Mean nearest-neighbour distance and formation energy in crystals that contain germanium

The mean nearest-neighbour distance and formation energy of 18 crystals that contain germanium were calculated with vdW-DF-cx, using SIESTA, and are collected in the table. The mean atomic mass is not a result of the calculations but follows directly from the chemical formula.

\begin{tabular}{lrrrr}
\hline
crystal & structure & mean nearest-neighbour distance (Å) & formation energy (eV/atom) & mean atomic mass (u) \\
\hline
GeSiC2 & C2/m & 1.7847 & 0.49 & 31.2 \\
ScGeSbSe4 & R3m & 2.7145 & -0.49 & 79.3 \\
Cu2GeO4 & I4\_1/amd & 1.8659 & -0.96 & 37.7 \\
CdGeP2 & I-42d & 2.4190 & -0.05 & 61.7 \\
MgIn2GeN4 & I-4 & 2.0004 & -0.47 & 47.8 \\
SiGePb2 & C2/m & 2.5730 & 0.35 & 128.8 \\
GeBiSbSe4 & I-4m2 & 2.8525 & -0.21 & 102.8 \\
Co4Si3Ge & R3 & 2.3264 & -0.54 & 49.1 \\
ZnGeN2 & P3m1 & 1.8938 & -0.26 & 41.5 \\
GePb4C & P3m1 & 2.6197 & 0.58 & 152.2 \\
MgGa2GeN4 & I-4 & 1.9413 & -0.77 & 36.6 \\
CoPt3Si2Ge2 & Pm & 2.4051 & -0.51 & 105.7 \\
SiGe2Sn & P-4m2 & 2.5134 & 0.07 & 73.0 \\
GePb4C3 & P3m1 & 2.3855 & 1.30 & 117.2 \\
ZnGeO3 & Amm2 & 1.8253 & -1.62 & 37.2 \\
Sc2Ge2Te5 & P3m1 & 2.8598 & -0.73 & 97.0 \\
GeSb4Te7 & P-3m1 & 3.0333 & -0.14 & 121.1 \\
Ge2BiSbSe5 & R3m & 2.7980 & -0.30 & 96.8 \\
\hline
\end{tabular}

For the majority of entries, a higher mean atomic mass is accompanied by a larger mean nearest-neighbour distance. SiGePb2 and Sc2Ge2Te5 run counter to this trend. The mean atomic mass is 128.8 u for SiGePb2 and 97.0 u for Sc2Ge2Te5, whereas the mean nearest-neighbour distance is 2.5730 Å and 2.8598 Å, so that the mean nearest-neighbour distance of SiGePb2 is smaller despite its higher mean atomic mass. The mean nearest-neighbour distance ranges from 1.7847 Å for GeSiC2 to 3.0333 Å for GeSb4Te7.